Computed minimum optical phonon frequency and maximum zone-centre phonon frequency without LO shift of crystals that contain gallium

For 10 crystals that contain gallium, we calculated minimum optical phonon frequency and maximum zone-centre phonon frequency without LO shift with PET-OMAD-S+D3(BJ) as implemented in UPET, and the results are collected below.

```
crystal     structure  min. optical phonon at Γ (cm⁻¹)  max. phonon at Γ, no LO shift (cm⁻¹)
Al2GaB3N6        Amm2                             -279                                  1282
YScGaN3          Imm2                             -148                                   596
Ga3AlAs4          R3m                               45                                   373
AlGa2As2P        P3m1                               52                                   434
GaIn2P3          Imm2                               62                                   371
Al5GaP4N2          Cm                               84                                   675
Sc2AlGa2N5        R3m                              111                                   726
Sc3Ga2N5         C2/m                              132                                   682
Sc2GaInN4       P-42m                              136                                   634
ScAl2GaN4        R-3m                              136                                   762
```

Looking at the maximum zone-centre phonon frequency without LO shift, Al2GaB3N6 sits at the top with 1282 cm⁻¹, while GaIn2P3 is at the bottom with 371 cm⁻¹. Sorting the table by maximum zone-centre phonon frequency without LO shift does not bring the minimum optical phonon frequency into any clear order. If we split the table, the 7 crystals that contain nitrogen average 765 cm⁻¹ in maximum zone-centre phonon frequency without LO shift, the remaining ones 393 cm⁻¹. A quick reading tip for the table: negative entries are imaginary frequencies, and any imaginary frequency tells us this form of the structure is not stable.